We report the mean nearest-neighbour distances of 8 crystals of space group I4/mmm that contain antimony, calculated at the PBE level with VASP 6.6.1. Values of the mean atomic mass are derived from the formula rather than from the calculations.

```
crystal,mean atomic mass (u),mean nearest-neighbour distance (Å)
Al3Sb2P,59,2.6046
BSb,66,2.5026
Ni9Sn2Sb,74,2.6134
Ga3Sb2P,81,2.6141
YFe2Sb2,89,2.7535
Ba5CaSb2N2,100,2.8818
In3Sb2P,103,2.8461
Ba2Sb,132,3.5854
```

Ba2Sb shows the largest mean nearest-neighbour distance of the set (3.5854 Å). At the other end lies BSb, with 2.5026 Å. On the whole, the data show a positive tendency, with a higher mean atomic mass mostly found alongside a larger mean nearest-neighbour distance. One exception is Al3Sb2P relative to BSb. The mean nearest-neighbour distance is 2.6046 Å for Al3Sb2P and 2.5026 Å for BSb, but the mean atomic mass of Al3Sb2P, 59 u, is lower than the 66 u of BSb. For Al3Sb2P 2.6046 Å, Ga3Sb2P 2.6141 Å, In3Sb2P 2.8461 Å, where one element moves down its group while the rest of the composition is unchanged, each step raises the mean nearest-neighbour distance.